This table collects calculated values of Fermi velocity and density of states near the Fermi level for 11 crystals that contain nickel. The calculations used r2SCAN as implemented in VASP 6.6.1. The structures used here come from an earlier relaxation with PBE. The mean atomic mass is not a result of the calculations. It follows directly from the formula.

```
crystal	structure	mean atomic mass (u)	mean Fermi velocity (×10⁵ m/s)	DOS within 0.2 eV of the Fermi level (states/eV per atom)
NiSi	Pmmn	43.39	6.05	0.271
Mg2NiAu	P4/mmm	76.07	6.93	0.445
NiAuSn2	P-3m1	123.27	7.38	0.455
MnCoNiPd	Pmmm	69.75	4.62	0.533
CoNiAs2	P-3m1	66.87	4.52	0.638
TaAlCoNi	P4mm	81.39	3.44	0.677
Ni2CuMo	P-6m2	69.22	3.52	0.918
NiAg2Ru	R3m	93.88	3.55	0.930
Nb2CoNi	Pmmm	75.86	3.82	1.009
Ni2Rh	CdI2 type	73.43	3.68	1.053
CoNiSi	half-Heusler	48.57	2.65	1.152
```

Of all crystals in the table, NiAuSn2 has the highest Fermi velocity, at 7.38 ×10⁵ m/s. The lowest Fermi velocity belongs to CoNiSi, at 2.65 ×10⁵ m/s. Crystals with a higher Fermi velocity tend to have a lower density of states near the Fermi level. One exception is Nb2CoNi. Its Fermi velocity of 3.82 ×10⁵ m/s exceeds the 3.44 ×10⁵ m/s of TaAlCoNi, but its density of states near the Fermi level (1.009 states/eV per atom) is higher than that of TaAlCoNi (0.677 states/eV per atom). The comparison of NiAuSn2 and NiSi likewise runs against the tendency. NiAuSn2 has a Fermi velocity of 7.38 ×10⁵ m/s, which is higher than the 6.05 ×10⁵ m/s of NiSi. Its density of states near the Fermi level of 0.455 states/eV per atom is nevertheless higher than the 0.271 states/eV per atom of NiSi. A mean Fermi velocity of 3.81 ×10⁵ m/s holds for the 5 crystals that contain cobalt. The rest have a mean of 5.18 ×10⁵ m/s.